## Computed density, formation energy, lattice parameter b and lattice parameter a of crystals of space group I2_12_12_1 that contain selenium

Each row holds one of 6 crystals of space group I2_12_12_1 that contain selenium. The columns give the density, formation energy, lattice parameter b and lattice parameter a, calculated with HSE06 in the unnamed plane-wave code.

```
crystal   density (g/cm³)  formation energy (eV/atom)   b (Å)  a (Å)
ZnCd2Se3              6.1                      −0.657  7.2651   4.11
Zn2HgSe3              7.0                      −0.518  7.0002   4.13
Zn2CdSe3              5.9                      −0.669  6.9621   4.11
AlAgSeS               4.4                      −0.833  5.9548   5.80
LiInSeS               3.9                      −1.041  5.9039   5.79
LiGaSeS               3.6                      −1.100  5.7826   5.65
```

The density ranges from 3.6 g/cm³ for LiGaSeS to 7.0 g/cm³ for Zn2HgSe3. The crystals keep the same sequence whether they are sorted by formation energy or by density.